### Point defects in crystals that contain molybdenum: calculated distance to the site's neighbours and density of states near the Fermi level

The following table gives calculated values for the distance to the site's neighbours and density of states near the Fermi level of 11 point defects in crystals that contain molybdenum. The calculations were carried out in GPAW with PBEsol.

| crystal | crystal structure | defect | mean distance to neighbours (Å) | DOS within 0.4 eV of the Fermi level (states/eV per atom) |
|---|---|---|---|---|
| Mo4Si3Ge5 | Pm | 10% As | 2.7594 | 0.143 |
| Al5CuWMo | P4/mmm | Sn-doped, cell of 32 atoms | 2.8576 | 0.217 |
| MoSiGe | I4mm | Mn-doped, cell of 27 atoms | 2.6206 | 0.226 |
| WMo3C4 | P6_3/mmc | O-doped, cell of 32 atoms | 2.2294 | 0.291 |
| MoSnS4 | – | 16.7% Ta, sheet | 2.4647 | 0.373 |
| Ta2Mo3C5 | P-6m2 | 20% O | 2.2421 | 0.460 |
| TiMoC | P3m1 | 25% O | 2.1237 | 0.502 |
| ZrIr2MoSi2 | Pmn2_1 | Pt-doped, cell of 24 atoms | 2.4584 | 0.540 |
| Mo | bcc | 6.25% Pb | 2.8043 | 0.649 |
| TiMoTe4 | – | 16.7% Bi, sheet | 3.1139 | 0.655 |
| CeMo2Si2C | Cmmm | Lu-doped, +1% biaxial strain in the (110) plane, cell of 24 atoms | 2.5877 | 0.912 |

Among these crystals, the density of states near the Fermi level is highest for Lu-doped CeMo2Si2C and lowest for Mo4Si3Ge5 with 10% As, with values of 0.912 states/eV per atom and 0.143 states/eV per atom respectively. The distance to the site's neighbours does not follow the density of states near the Fermi level in any clear way here.